Calculated work function, density of states near the Fermi level and maximum atomic spin moment of films with (110) faces

The 20 films with (110) faces in the table below were treated with LDA in SIESTA 5.4.2, and their calculated work function, density of states near the Fermi level and maximum atomic spin moment are listed. The geometries were taken from earlier relaxations performed with PBEsol.

```
crystal        crystal structure                     film  work function (eV)  DOS within 0.2 eV of the Fermi level (states/eV per atom)  max. spin moment of an atom (μB)
HfTiCrN3(110)               I4mm                    8.6 Å                3.14                                                      0.270                               3.0
KMnFeAs2(110)               Cmme                    4.9 Å                3.81                                                      0.774                               2.6
TiCo(110)              CsCl type                   10.4 Å                3.94                                                      0.890                               0.0
MnNiSb(110)         half-Heusler                    8.2 Å                4.37                                                      0.404                               4.0
ZnCrFeCo(110)              F-43m                    6.1 Å                4.42                                                      1.174                               3.4
FeNi(110)                 P4/mmm                   10.5 Å                4.55                                                      0.904                               3.0
Co2NiMo2(110)             I4/mmm                    5.5 Å                4.56                                                      1.508                               1.2
FeCoB(110)                  Fmmm                    3.5 Å                4.59                                                      0.911                               2.6
TaMn2Al(110)             Heusler                    8.4 Å                4.62                                                      1.003                               2.2
Fe3Sn(110)                 Fm-3m                    4.2 Å                4.67                                                      0.927                               2.4
FeCo2Ni(110)              P4/mmm                    3.5 Å                4.72                                                      1.494                               2.9
Al2CoAg(110)              P4/mmm                    6.1 Å                4.78                                                      0.770                               0.2
MnFeNi2(110)                Pmmm                    6.0 Å                4.81                                                      1.319                               3.4
MnAlCo2(110)                   –  10 Å, Al at the surface                4.84                                                      1.006                               3.0
FeCo(110)              CsCl type                    7.9 Å                4.90                                                      0.759                               2.8
AlCo2Cu2(110)               Imm2                    4.1 Å                4.92                                                      0.849                               1.5
AlCo2Rh(110)                Pmmm                    6.3 Å                4.95                                                      1.338                               1.4
NiCu3Ru(110)                I4mm                    7.1 Å                4.96                                                      1.167                               0.9
FeRh(110)                      –  10 Å, Fe at the surface                4.98                                                      0.968                               3.2
Ni3Pd(110)                  Pmmm                    8.3 Å                5.36                                                      1.824                               0.7
```

At 4.0 μB, the maximum atomic spin moment of MnNiSb(110) is the largest in the set. The smallest value, 0.0 μB, belongs to TiCo(110). For the crystals in the table, the work function and the maximum atomic spin moment appear to be unrelated. The 9 crystals that contain iron have a mean maximum atomic spin moment of 2.9 μB, compared with 1.6 μB for the remainder.